The change in volume per atom and density of states near the Fermi level of 14 point defects in crystals that contain niobium were calculated with PBEsol in VASP and are tabulated below.

```
crystal,crystal structure,defect,change in volume (%),DOS within 0.4 eV of the Fermi level (states/eV per atom)
Nb4Al2CN,P-3m1,6.25% Sb,1.8,0.46
TiNbCN,P4/mmm,"W-doped, cell of 32 atoms",-0.5,0.39
Nb4AsP3,C2,8.33% O,-1.5,0.29
TaNbAsP,Imm2,11.1% Si,0.3,0.26
Hf4NbN5,R-3m,25% Ta,-1.6,0.31
Nb2AsP,Imm2,11.1% Ge,0.1,0.31
Nb2SnC,P6_3/mmc,"As-doped, cell of 32 atoms",-1.2,0.47
Hf5Nb3C8,P4/mmm,6.25% P,2.8,0.28
Ti3NbC2,Imm2,16.7% Ta,0.2,0.66
TaNbCo3Ru3,P-4m2,16.7% Ir,0.3,1.04
TaNbP2,Pmm2,"W-doped, cell of 32 atoms",-0.6,0.21
NbC,I4/mmm,"Mo-doped, −0.8% biaxial strain in the (001) plane, cell of 32 atoms",-0.3,0.36
TaNbN,P31m,"As-doped, cell of 27 atoms",4.7,0.43
ZrNb2CN2,Immm,"Sc-doped, cell of 30 atoms",-0.5,0.39
```

Density of states near the Fermi level and change in volume per atom are not clearly related in these crystals. The 4 crystals that contain phosphorus have a mean density of states near the Fermi level of 0.27 states/eV per atom, the others one of 0.48 states/eV per atom. Among these crystals the density of states near the Fermi level is highest for TaNbCo3Ru3 with 16.7% Ir (1.04 states/eV per atom) and lowest for W-doped TaNbP2 (0.21 states/eV per atom).